The values of mean nearest-neighbour distance and density shown here for 11 crystals that contain nitrogen come from PET-OMAD-S calculations carried out in UPET. The mean atomic mass is not a calculated result. It follows directly from the chemical formula.

```
crystal,structure,mean atomic mass (u),mean nearest-neighbour distance (Å),density (g/cm³)
Ga3AlN4,Pmc2_1,37,1.919,5.4
Al2InN3,I4/mmm,35,2.021,5.9
Al2GaInN4,P1,37,1.933,5.2
GaIn3Sb3N,Pmm2,99,2.537,6.1
Al2Ga2As3N,P-4m2,54,2.269,4.8
ScGa3In2N6,P3m1,47,1.992,5.9
InBN2,P-6m2,38,1.954,5.6
Ti4Mo3N7,C2/m,41,2.081,7.2
MgCN2,P6_3/mmc,16,1.471,2.5
Ni2NF,P-4m2,38,1.866,6.3
Y3GaN4,P-4m2,49,2.160,5.1
```

In this set, MgCN2 has the smallest mean nearest-neighbour distance, at 1.471 Å, and GaIn3Sb3N the largest mean nearest-neighbour distance, at 2.537 Å. Crystals with a higher mean atomic mass mostly show a larger mean nearest-neighbour distance as well, with some exceptions. Comparing Ni2NF and Al2InN3 shows an exception. The mean atomic mass is higher for Ni2NF (38 u) than for Al2InN3 (35 u). The mean nearest-neighbour distance, however, is smaller for Ni2NF (1.866 Å) than for Al2InN3 (2.021 Å).